**Crystals of space group P6_3/mmc: mean nearest-neighbour distance and density**

In the following table, 9 crystals of space group P6_3/mmc are compared by their mean nearest-neighbour distance and density. These values come from calculations with vdW-DF-C09 in SIESTA.

```
crystal  mean nearest-neighbour distance (Å)  density (g/cm³)
BN                                      1.46             2.40
C                                       1.55             3.46
LiAlO2                                  1.82             2.74
LiGaO2                                  1.85             4.07
Si                                      2.37             2.26
GaSe                                    2.47             5.05
ZnAg3                                   2.80            10.18
Sn                                      2.84             5.54
BaTl2                                   3.25             9.10
```

As a rough trend, the mean nearest-neighbour distance is larger for crystals whose density is higher. C departs from this tendency: its density is higher than that of Si (3.46 g/cm³ against 2.26 g/cm³), yet its mean nearest-neighbour distance is smaller (1.55 Å against 2.37 Å).